Set: 8 crystals of space group R3. Quantities: band gap and net spin moment per atom. Source: revPBE calculations in GPAW 26.7.0. The input structures had been relaxed with PBEsol first. Mean atomic mass comes from the formula, not from the calculations.

| crystal | band gap (eV) | mean atomic mass (u) | net moment per atom (μB) |
|---|---|---|---|
| LaFeSb2O6 | 1.14 | 53.43 | 0.50 |
| GaFeBi2O6 | 0.82 | 63.95 | 0.50 |
| GaFeSb2O6 | 0.82 | 46.51 | 0.50 |
| GaFeAs2O6 | 0.63 | 37.14 | 0.50 |
| Fe3SbO6 | 0.00 | 38.53 | 0.39 |
| TiFe2BiO6 | 0.00 | 46.45 | 0.01 |
| NbCr2AlSe6 | 0.00 | 69.77 | 0.40 |
| MnFeSb2O6 | 0.00 | 45.03 | 0.10 |

A larger net spin moment per atom usually goes with a larger band gap in this table. Band gaps calculated with revPBE are usually smaller than measured ones.